# The mean nearest-neighbour distance and density of crystals that contain aluminium

We calculated the mean nearest-neighbour distance and density of 10 crystals that contain aluminium with PET-OMat-S in UPET. The table reports the results. The mean atomic mass is not a result of the calculations. It follows directly from the formula.

```
crystal     structure  mean nearest-neighbour distance (Å)  mean atomic mass (u)  density (g/cm³)
TaAl5            R-3c                               2.7692                  52.6              5.3
Al3Cu        P6_3/mmc                               2.7089                  36.1              3.9
Al3Pd5           Pbam                               2.5631                  76.6              8.7
EuAl9Co2       P6/mmm                               2.5127                  42.7              4.1
Al10Ni3Rh2     P4/mmm                               2.4907                  43.4              4.5
Al5Cu3Ir         Imm2                               2.4797                  57.5              6.4
Sc3AlInN5          Cm                               2.1513                  34.7              5.1
ScAl2InN4       I-42m                               1.9844                  33.7              4.4
ScAl2N3          P3m1                               1.9369                  23.5              3.3
GaAlN2          I-42d                               1.9198                  31.2              4.6
```

At 2.7692 Å, the mean nearest-neighbour distance of TaAl5 is the largest in the table. At the other end stands GaAlN2, with 1.9198 Å. The mean atomic mass broadly follows the mean nearest-neighbour distance. One exception is Al3Cu. Its mean nearest-neighbour distance of 2.7089 Å exceeds the 2.4797 Å of Al5Cu3Ir, but its mean atomic mass (36.1 u) is lower than that of Al5Cu3Ir (57.5 u). A further exception appears when TaAl5 is compared with Al3Pd5. Here TaAl5 shows the larger mean nearest-neighbour distance (2.7692 Å against 2.5631 Å). Yet its mean atomic mass of 52.6 u is lower than the 76.6 u found for Al3Pd5.